The following table holds calculated density of states near the Fermi level and outward shift of the neighbours for 19 point defects in crystals that contain nitrogen. Quantum ESPRESSO was used with PBEsol for all of them.

| crystal | crystal structure | defect | DOS within 0.4 eV of the Fermi level (states/eV per atom) | mean outward shift of neighbours (Å) |
|---|---|---|---|---|
| B3PN2 | P3m1 | B vacancy (next to 3 N), cell of 23 atoms | 0.19 | 0.154 |
| TaVN2 | P-6 | V vacancy (site 3 of 3), cell of 35 atoms | 0.26 | 0.087 |
| ZrHf2CN2 | P3m1 | Zr vacancy, cell of 23 atoms | 0.16 | 0.083 |
| TaNb4N5 | P-6m2 | Ta vacancy, cell of 39 atoms | 0.22 | 0.078 |
| Zr2CN | R-3m | N vacancy, cell of 27 atoms | 0.24 | 0.071 |
| Zr2HfTiN4 | R3m | Zr-on-Ti antisite, cell of 32 atoms | 0.33 | 0.055 |
| ZrTiN2 | Cmmm | Zr vacancy (site 1 of 2), cell of 31 atoms | 0.36 | 0.045 |
| HfTiN2 | P4/mmm | N vacancy (next to 4 Hf and 2 Ti), cell of 31 atoms | 0.42 | 0.036 |
| TiN | rock salt | Ti vacancy, cell of 31 atoms | 0.40 | 0.035 |
| Hf4CN3 | Cmmm | N vacancy (site 1 of 2), cell of 31 atoms | 0.26 | 0.033 |
| Nb6CN2 | P-3m1 | C vacancy, cell of 35 atoms | 0.52 | 0.028 |
| TaNbN | P3m1 | Nb vacancy, cell of 26 atoms | 0.40 | 0.028 |
| VW2N3 | P-6m2 | W-on-V antisite, cell of 24 atoms | 0.47 | 0.021 |
| TiNbN2 | I4_1/amd | N vacancy, cell of 31 atoms | 0.46 | 0.011 |
| WMo3N4 | P-6m2 | N vacancy (next to 6 Mo), cell of 31 atoms | 0.41 | -0.004 |
| TiMoN2 | P-3m1 | Ti-on-Mo antisite, cell of 36 atoms | 0.40 | -0.016 |
| Ti2NbMoN4 | P-3m1 | Mo-on-Nb antisite, cell of 32 atoms | 0.56 | -0.020 |
| Zr3TiN4 | Pm-3m | Ti-on-Zr antisite, cell of 32 atoms | 0.38 | -0.048 |
| ZrTi2N3 | I4/mmm | Ti-on-Zr antisite, cell of 30 atoms | 0.41 | -0.059 |

Crystals with a higher density of states near the Fermi level mostly have a smaller outward shift of the neighbours. An exception is the C vacancy in Nb6CN2. Its density of states near the Fermi level of 0.52 states/eV per atom is higher than the 0.38 states/eV per atom of the Ti-on-Zr antisite in Zr3TiN4. Its outward shift of the neighbours of 0.028 Å is larger than the -0.048 Å of the Ti-on-Zr antisite in Zr3TiN4. The mean outward shift of the neighbours is -0.013 Å for the 3 crystals that contain molybdenum. It is 0.041 Å for the others.